Point defects in crystals that contain tellurium: distance to the site's neighbours and change in volume per atom

This entry collects 15 point defects in crystals that contain tellurium. For each one, the distance to the site's neighbours and change in volume per atom were calculated with PBEsol, and the runs were done in the unnamed code.

```
crystal,crystal structure,defect,mean distance to neighbours (Å),change in volume (%)
MnTe,NiAs type,"Cd-doped, cell of 36 atoms",2.97,2.82
GaCuTe2,I-42d,"12.5% Sn, +2% biaxial strain in the (001) plane",2.89,1.49
Cd2TeS,P3m1,"16.7% Sb, +3% biaxial strain in the (0001) plane",2.78,1.39
GaCd2AgTe4,I-42m,"In-doped, cell of 32 atoms",2.79,1.25
Cd3Hg3Te4Se2,Cm,"Sb-doped, cell of 24 atoms",2.74,1.15
Ge2BiSb3Te8,P1,"In-doped, cell of 28 atoms",3.01,0.89
Hg4TeS3,P-43m,"Bi-doped, cell of 32 atoms",2.76,0.55
ZnCu2GeTe4,I-4,"Au-doped, cell of 40 atoms",2.67,0.19
CdAg2GeTe2Se2,C2,"Zn-doped, cell of 32 atoms",2.56,0.13
Ga2TeSe2,I4_1md,"Ge-doped, cell of 40 atoms",2.60,0.10
CdHgTeS,R3m,"Al-doped, cell of 28 atoms",2.53,-0.50
Zn4CdTe4Se,Imm2,"Ag-doped, cell of 50 atoms",2.66,-0.56
MgZn2Hg2Te5,I-4m2,"Au-doped, cell of 50 atoms",2.71,-0.65
Ga2CuAgTe2Se2,C2,25% Zn,2.52,-0.95
AlCdBiTe,R3m,"Se-doped, cell of 28 atoms",2.63,-1.35
```

As a rough rule in this set, the larger the distance to the site's neighbours, the larger the change in volume per atom, with some pairs breaking the pattern. The trend does not hold for Au-doped MgZn2Hg2Te5 compared with Zn-doped CdAg2GeTe2Se2. Although Au-doped MgZn2Hg2Te5 has the larger distance to the site's neighbours, 2.71 Å against 2.56 Å, its change in volume per atom of -0.65 % is smaller than the 0.13 % of Zn-doped CdAg2GeTe2Se2. The change in volume per atom spans a range from -1.35 % for Se-doped AlCdBiTe up to 2.82 % for Cd-doped MnTe, which mark the smallest and largest values in the set.